# Results for crystals that contain neodymium, density and formation energy

The table lists density and formation energy for 13 crystals that contain neodymium, all calculated with MACE-MPA-0 in MACE 0.3.16.

| crystal | structure | density (g/cm³) | formation energy (eV/atom) |
|---|---|---|---|
| CaNdMg4 | F-43m | 2.788 | -0.09 |
| NdNiAuSi3 | P-6m2 | 7.836 | -0.40 |
| NdMn6Si6 | P6/mmm | 6.056 | -0.41 |
| NdAuIrSi3 | P-6m2 | 9.676 | -0.42 |
| NdB6 | Pm-3m | 4.832 | -0.49 |
| NdAl4Co | Pmma | 4.858 | -0.52 |
| NdFeSi | P4/nmm | 6.518 | -0.58 |
| LaNd3S4 | Pm-3m | 6.001 | -2.07 |
| NdCuO2 | I4_1/amd | 6.472 | -2.14 |
| Nd2HgSiO6 | P4/mmm | 7.793 | -2.18 |
| KNdO2 | R-3m | 4.868 | -2.75 |
| CsNdTi2O6 | P4/mmm | 6.140 | -3.01 |
| NaNdZr2O6 | Fm-3m | 5.176 | -3.08 |

Knowing the formation energy of a crystal here says little about its density. NdAuIrSi3 has the highest density of the set, 9.676 g/cm³, while the lowest density is that of CaNdMg4, 2.788 g/cm³.